Formation energy, density and mean nearest-neighbour distance of crystals that contain lithium

The table below lists the formation energy, density and mean nearest-neighbour distance of 7 crystals that contain lithium, calculated with PBEsol in VASP 6.6.1. The mean atomic mass needed no calculation beyond the formula.

```
crystal               mean atomic mass (u)  formation energy (eV/atom)  density (g/cm³)  mean nearest-neighbour distance (Å)
Li4H8I3ClO4 (Pm)                        26                       -1.29              3.1                                1.505
LiAlSi2O6 (C2/c)                        19                       -2.89              3.1                                1.688
Li2SnBr4Cl2 (I4/mmm)                    58                       -1.05              3.4                                2.736
Li4AgF5 (I4/mmm)                        23                       -2.43              3.7                                1.952
NaLiTi2O4 (C2/m)                        24                       -2.62              4.1                                2.078
LiAg5Pb2 (Pm)                          120                       -0.04             10.5                                2.885
LiPd2Bi (Pm-3m)                        107                       -0.34             10.7                                2.673
```

Of the crystals in the table, LiAg5Pb2 had the highest formation energy (-0.04 eV/atom) and LiAlSi2O6 the lowest formation energy (-2.89 eV/atom). Crystals with a higher formation energy mostly had a higher mean atomic mass as well, though not in every case. Li4AgF5 and NaLiTi2O4 went against the tendency. The formation energy was higher for Li4AgF5 (-2.43 eV/atom) than for NaLiTi2O4 (-2.62 eV/atom), while the mean atomic mass of Li4AgF5 (23 u) was lower than that of NaLiTi2O4 (24 u). For the 3 crystals that contain oxygen, the mean formation energy came to -2.27 eV/atom, compared with -0.97 eV/atom for the others.